**Calculated mean nearest-neighbour distance and band gap of sheets that contain bismuth**

The values below are calculated, not measured. They give the mean nearest-neighbour distance and band gap of 8 sheets that contain bismuth, from rVV10 runs in the unnamed code.

```
crystal                          form  mean nearest-neighbour distance (Å)  band gap (eV)
GeBiSbTe4                    2 layers                                3.044           0.00
In2Bi2As3Br3             single layer                                2.765           0.43
SnBiSbTe4     turned 180°, Te over Bi                                3.135           0.49
SnBiSbSe4                single layer                                2.938           0.55
SnBiSbS4                 single layer                                2.814           0.72
BiSb7Se6S6               single layer                                2.644           0.73
Ga2Bi2As3Br3             single layer                                2.586           0.76
Al2Bi2As3Br3             single layer                                2.534           0.89
```

Of all crystals here, Al2Bi2As3Br3 has the largest band gap. Its value is 0.89 eV. The smallest band gap belongs to GeBiSbTe4, with 0.00 eV. The mean nearest-neighbour distance and the band gap tend to move in opposite ways. A larger mean nearest-neighbour distance usually comes with a smaller band gap. Among the departures from this tendency is SnBiSbSe4. Its mean nearest-neighbour distance of 2.938 Å exceeds the 2.765 Å of In2Bi2As3Br3, whereas its band gap (0.55 eV) is larger than the 0.43 eV found for In2Bi2As3Br3.